Each row is one of 11 crystals with the hcp structure, with its calculated lattice parameter c and volume per atom. The method was PET-OMat-S, and the program was UPET 0.3.1.

```json
[
  {"crystal": "Tc", "c (Å)": 4.398, "volume per atom (Å³)": 14.39},
  {"crystal": "K", "c (Å)": 7.680, "volume per atom (Å³)": 73.45},
  {"crystal": "Rh", "c (Å)": 4.390, "volume per atom (Å³)": 14.13},
  {"crystal": "Ru", "c (Å)": 4.289, "volume per atom (Å³)": 13.77},
  {"crystal": "La", "c (Å)": 6.208, "volume per atom (Å³)": 37.64},
  {"crystal": "Zn", "c (Å)": 4.731, "volume per atom (Å³)": 15.06},
  {"crystal": "Bi", "c (Å)": 5.702, "volume per atom (Å³)": 31.04},
  {"crystal": "Tm", "c (Å)": 5.528, "volume per atom (Å³)": 30.44},
  {"crystal": "Ti", "c (Å)": 4.657, "volume per atom (Å³)": 17.33},
  {"crystal": "In", "c (Å)": 5.503, "volume per atom (Å³)": 27.78},
  {"crystal": "Cr", "c (Å)": 4.480, "volume per atom (Å³)": 11.91}
]
```

Where the volume per atom is larger, the lattice parameter c is mostly larger too. Rh and Cr go against this. Rh has the larger volume per atom (14.13 Å³ against 11.91 Å³) but the smaller lattice parameter c (4.390 Å against 4.480 Å). K has the largest lattice parameter c in the table, 7.680 Å. Ru has the smallest lattice parameter c, 4.289 Å.